The 10 crystals that contain tungsten in the table below are compared by their band gaps, which were computed with GPAW 26.7.0 at the TASK level. These calculations start from crystal structures which had been relaxed with rev-vdW-DF2 beforehand. Unlike the other columns, the mean atomic mass was not calculated but taken from the formula of each crystal.

| crystal | structure | band gap (eV) | mean atomic mass (u) |
|---|---|---|---|
| WMo3O8 | P-6m2 | 0.668 | 49.97 |
| WMoS4 | P-6m2 | 1.086 | 68.01 |
| WS2 | P6_3/mmc | 1.332 | 82.65 |
| WMo3Se8 | P-6m2 | 1.172 | 91.95 |
| WMoSe4 | P-3m1 | 1.177 | 99.28 |
| WSe2 | P6_3/mmc | 1.360 | 113.93 |
| WMoTe2Se2 | P-6m2 | 0.758 | 115.49 |
| WMo3Te8 | P-6m2 | 0.965 | 124.37 |
| WMo3Te8 | Pmm2 | 1.030 | 124.37 |
| WMoTe4 | C2/m | 1.061 | 131.70 |

Knowing the band gap of a crystal in this table does not give a clear indication of its mean atomic mass.